The net spin moments per atom given here for 12 crystals of space group I4/mmm were obtained by calculation, using LDA as implemented in Quantum ESPRESSO 7.5. The geometries were not relaxed with the method used for the values here, but with PBE. Unlike the other columns, the mean atomic mass was not calculated but taken from the formula of each crystal.

<table>
<tr><th>crystal</th><th>net moment per atom (μB)</th><th>mean atomic mass (u)</th></tr>
<tr><td>MnPt4</td><td>0.74</td><td>167</td></tr>
<tr><td>BaMnSb2</td><td>0.98</td><td>109</td></tr>
<tr><td>Ni2Pt</td><td>0.55</td><td>104</td></tr>
<tr><td>Co2Ir</td><td>1.09</td><td>103</td></tr>
<tr><td>Co2Pd</td><td>1.26</td><td>75</td></tr>
<tr><td>Co2Cu</td><td>1.05</td><td>60</td></tr>
<tr><td>FeCo2</td><td>1.91</td><td>58</td></tr>
<tr><td>FeNi2</td><td>1.27</td><td>58</td></tr>
<tr><td>Fe2Ni</td><td>1.87</td><td>57</td></tr>
<tr><td>Mn2Ni</td><td>0.03</td><td>56</td></tr>
<tr><td>Fe</td><td>0.00</td><td>56</td></tr>
<tr><td>Al2Co2Cu</td><td>0.47</td><td>47</td></tr>
</table>

FeCo2 has the largest net spin moment per atom in this set, 1.91 μB, while Fe has the smallest, 0.00 μB. There is no clear connection between the mean atomic mass and the net spin moment per atom among these crystals. Although Fe2Ni and Mn2Ni are almost equal in mean atomic mass (57 u against 56 u), the net spin moment per atom of Fe2Ni is 1.87 μB and that of Mn2Ni is 0.03 μB.